The table lists the change in volume per atom and density of states near the Fermi level of 6 point defects in crystals that contain lutetium. We calculate all values with PBEsol in the unnamed code.

```json
[
  {"crystal": "LuH2", "crystal structure": "fluorite", "defect": "Ta-doped, cell of 24 atoms", "change in volume (%)": -4.57, "DOS within 0.4 eV of the Fermi level (states/eV per atom)": 0.20},
  {"crystal": "LuOs3B2", "crystal structure": "P6/mmm", "defect": "Ru-doped, cell of 36 atoms", "change in volume (%)": -0.12, "DOS within 0.4 eV of the Fermi level (states/eV per atom)": 0.56},
  {"crystal": "LuS", "crystal structure": "rock salt", "defect": "Y-doped, cell of 32 atoms", "change in volume (%)": 0.60, "DOS within 0.4 eV of the Fermi level (states/eV per atom)": 0.39},
  {"crystal": "LuCu2O4", "crystal structure": "I4_1/a", "defect": "Hg-doped, cell of 28 atoms", "change in volume (%)": 3.36, "DOS within 0.4 eV of the Fermi level (states/eV per atom)": 0.38},
  {"crystal": "LuInPd", "crystal structure": "P-62m", "defect": "11.1% Sn", "change in volume (%)": -0.19, "DOS within 0.4 eV of the Fermi level (states/eV per atom)": 0.54},
  {"crystal": "Lu2Zn17", "crystal structure": "R-3m", "defect": "Al-doped, cell of 38 atoms", "change in volume (%)": 0.35, "DOS within 0.4 eV of the Fermi level (states/eV per atom)": 0.22}
]
```

Across the table, the change in volume per atom gives no clear indication of the density of states near the Fermi level.